# Table: volume per atom, formation energy and Fermi velocity for crystals with the antifluorite structure

We ran SCAN calculations in GPAW 26.7.0 on 7 crystals with the antifluorite structure and collected their volume per atom, formation energy and Fermi velocity in the table below.

```
crystal,volume per atom (Å³),formation energy (eV/atom),mean Fermi velocity (×10⁵ m/s)
Al2Co,14.57,-0.26,5.967
Al2Ir,16.41,-0.91,8.861
Al2Ru,16.21,-0.47,8.080
In2Pt,21.22,-0.69,11.930
Cd2Pt,21.11,-0.31,10.917
Al2Pt,16.84,-1.17,10.461
Mg2Pt,19.75,-0.80,9.911
```

Of all the entries, In2Pt has the highest Fermi velocity, at 11.930 ×10⁵ m/s, and Al2Co has the lowest, at 5.967 ×10⁵ m/s. On the whole, the volume per atom goes up as the Fermi velocity goes up. Expect some exceptions.

For Al2Pt and Mg2Pt the rule breaks down. The Fermi velocity is 10.461 ×10⁵ m/s for Al2Pt and 9.911 ×10⁵ m/s for Mg2Pt, while the volume per atom is 16.84 Å³ for Al2Pt and 19.75 Å³ for Mg2Pt, so the volume per atom of Al2Pt is smaller. Split the table in two: the 4 crystals that contain platinum average 10.805 ×10⁵ m/s in Fermi velocity, and the rest average 7.636 ×10⁵ m/s.